**Worked example: outward shift of the neighbours and defect formation energy of zinc vacancies**

The table below lists the outward shift of the neighbours and defect formation energy of 16 zinc vacancies, all calculated with SevenNet-l3i5+D3(BJ) in SevenNet.

\begin{tabular}{lrrrr}
\hline
crystal & crystal structure & defect & mean outward shift of neighbours (Å) & defect formation energy (eV) \\
\hline
Mg3ZnS3O & Amm2 & Zn vacancy, cell of 31 atoms & -0.02 & 2.886 \\
ZnGa2O4 & spinel & Zn vacancy, cell of 27 atoms & 0.09 & 6.629 \\
MgZn4O5 & Cm & Zn vacancy (site 3 of 4), cell of 29 atoms & 0.18 & 5.648 \\
Zn2TeSe & R3m & Zn vacancy (next to 1 Se and 3 Te), cell of 27 atoms & -0.31 & 1.573 \\
Zn3HgS4 & P-4m2 & Zn vacancy (site 1 of 2), +1.2\% biaxial strain in the (001) plane, cell of 31 atoms & -0.18 & 3.282 \\
ZnN2O6 & Pa-3 & Zn vacancy, cell of 35 atoms & 0.13 & 4.665 \\
ZnSiN2 & P3m1 & Zn vacancy, cell of 35 atoms & -0.06 & 3.570 \\
ScZnInO4 & R3m & Zn vacancy, cell of 27 atoms & 0.19 & 5.442 \\
Zn6Te3Se2S & Pm & Zn vacancy (site 3 of 6), cell of 23 atoms & -0.30 & 1.729 \\
ZnIn2S4 & R3m & Zn vacancy, cell of 27 atoms & -0.11 & 4.021 \\
Mg3Zn4SeS6 & Cm & Zn vacancy (site 1 of 4), cell of 27 atoms & -0.16 & 4.131 \\
ZnAl2Se4 & I-4 & Zn vacancy, cell of 34 atoms & -0.21 & 2.577 \\
MgZnO2 & P-4m2 & Zn vacancy, cell of 31 atoms & 0.19 & 5.862 \\
Zn4Hg2SeS5 & R3m & Zn vacancy (site 1 of 4), cell of 35 atoms & -0.29 & 2.529 \\
ZnO & zinc blende & Zn vacancy, cell of 31 atoms & 0.15 & 5.454 \\
Mg2ZnCdO4 & Pmm2 & Zn vacancy, cell of 31 atoms & 0.15 & 3.635 \\
\hline
\end{tabular}

As a rule, crystals with a larger outward shift of the neighbours also have a higher defect formation energy, though there are exceptions. Compared with the Zn vacancy in ZnGa2O4, the Zn vacancy in ScZnInO4 has the larger outward shift of the neighbours (0.19 Å against 0.09 Å), yet its defect formation energy of 5.442 eV is lower than the 6.629 eV of the Zn vacancy in ZnGa2O4. Averaged over the 8 crystals that contain oxygen, the outward shift of the neighbours is 0.13 Å, compared with −0.20 Å for the remaining crystals.

Here the defects carry no charge, and atoms are taken from or given to the pure elements.